**Work function and maximum atomic spin moment across a set of films that contain arsenic**

The table below lists the calculated work function and maximum atomic spin moment of 9 films that contain arsenic, obtained with PBEsol in VASP 6.6.1. The structures used here come from a prior relaxation with PBE.

| crystal | crystal structure | film | work function (eV) | max. spin moment of an atom (μB) |
|---|---|---|---|---|
| Fe2As(100) | P4/nmm | 9.2 Å | 4.6 | 2.6 |
| NbMnAs2(10-10) | P-3m1 | 12.4 Å | 4.9 | 3.4 |
| Cr3AsP2(001) | – | 9 Å, As at the surface | 4.9 | 1.7 |
| LiFeAs(100) | P4/nmm | 5.7 Å | 4.1 | 1.8 |
| YMnAs2(100) | P4/nmm | 7.7 Å | 3.9 | 2.7 |
| MnNiAs(110) | half-Heusler | 10.0 Å | 4.5 | 3.8 |
| TiInAs2(11-20) | P3m1 | 8.4 Å | 4.7 | 0.2 |
| Mn2As(001) | P4/nmm | 6.3 Å | 3.9 | 3.3 |
| CeAsS(100) | P4/nmm | 3.9 Å | 4.3 | 0.7 |

For these crystals, the maximum atomic spin moment and the work function appear to vary independently of each other.